## Maximum atomic spin moment and maximum gap near the Fermi level of point defects in crystals that contain oxygen

HSE06 calculations in the unnamed plane-wave code supply the maximum atomic spin moment and maximum gap near the Fermi level for the 16 point defects in crystals that contain oxygen of this table.

<table>
<tr><th>crystal</th><th>crystal structure</th><th>defect</th><th>max. spin moment of an atom (μB)</th><th>max. gap near the Fermi level (eV)</th></tr>
<tr><td>BiFeO3</td><td>R3c</td><td>In-doped, cell of 40 atoms</td><td>4.08</td><td>3.5</td></tr>
<tr><td>Bi2SeO2</td><td>I4/mmm</td><td>Fe-doped, cell of 25 atoms</td><td>4.02</td><td>1.1</td></tr>
<tr><td>Y2Si2O7</td><td>C2/m</td><td>Fe-doped, cell of 33 atoms</td><td>3.21</td><td>2.2</td></tr>
<tr><td>SrRuTeO6</td><td>P312</td><td>O vacancy, cell of 26 atoms</td><td>1.29</td><td>1.9</td></tr>
<tr><td>Al2O3</td><td>R-3c</td><td>Nb-doped, cell of 70 atoms</td><td>1.12</td><td>4.3</td></tr>
<tr><td>SiO2</td><td>P4_12_12</td><td>12.5% C</td><td>1.03</td><td>3.8</td></tr>
<tr><td>Sr3GeO5</td><td>P-43m</td><td>Sr vacancy, cell of 35 atoms</td><td>0.92</td><td>2.1</td></tr>
<tr><td>ScV2AgO7</td><td>C2</td><td>W-doped, cell of 33 atoms</td><td>0.76</td><td>2.2</td></tr>
<tr><td>NbGaO4</td><td>C2/m</td><td>16.7% Zn</td><td>0.76</td><td>3.4</td></tr>
<tr><td>GeO2</td><td>Pbcn</td><td>Li-doped, cell of 24 atoms</td><td>0.75</td><td>1.9</td></tr>
<tr><td>ZrO2</td><td>Pca2_1</td><td>Ca-doped, cell of 24 atoms</td><td>0.61</td><td>3.2</td></tr>
<tr><td>LiTaO3</td><td>R3c</td><td>12.5% Ga</td><td>0.59</td><td>2.9</td></tr>
<tr><td>LiNbO3</td><td>R3c</td><td>In-doped, cell of 40 atoms</td><td>0.58</td><td>3.0</td></tr>
<tr><td>Ba2SnO4</td><td>I4/mmm</td><td>P-doped, cell of 35 atoms</td><td>0.47</td><td>1.5</td></tr>
<tr><td>ZnGeO3</td><td>R3c</td><td>P-doped, cell of 40 atoms</td><td>0.40</td><td>1.9</td></tr>
<tr><td>SrAl4O7</td><td>C2/c</td><td>Pb-doped, cell of 48 atoms</td><td>0.26</td><td>2.4</td></tr>
</table>

No clear link between the maximum atomic spin moment and the maximum gap near the Fermi level appears in these data. Of the crystals listed, Nb-doped Al2O3 has the largest maximum gap near the Fermi level, at 4.3 eV, and Fe-doped Bi2SeO2 the smallest, at 1.1 eV. A near match in maximum atomic spin moment (4.08 μB for In-doped BiFeO3, 4.02 μB for Fe-doped Bi2SeO2) comes with a clear gap in maximum gap near the Fermi level (3.5 eV against 1.1 eV).